The following values of band gaps for 7 crystals of space group P-4m2 that contain phosphorus are calculated, not measured. The calculations used LDA as implemented in GPAW 26.7.0. Before these calculations, the structures had been relaxed using r2SCAN. No calculation is needed for the mean atomic mass, which is determined by the formula.

```
crystal    mean atomic mass (u)  band gap (eV)
B2PN                       16.7          1.135
AlGaIn2P4                  56.3          1.106
Ga2AsP                     61.3          0.923
GaInP2                     61.6          0.768
CdSnP2                     73.3          0.000
In2SbP                     95.6          0.000
CdPbP2                     95.4          0.000
```

The mean atomic mass and the band gap tend to move in opposite directions across the table. Averaged over the 3 crystals that contain gallium, the band gap is 0.932 eV, compared with 0.284 eV for the others. LDA tends to give band gaps below the measured values.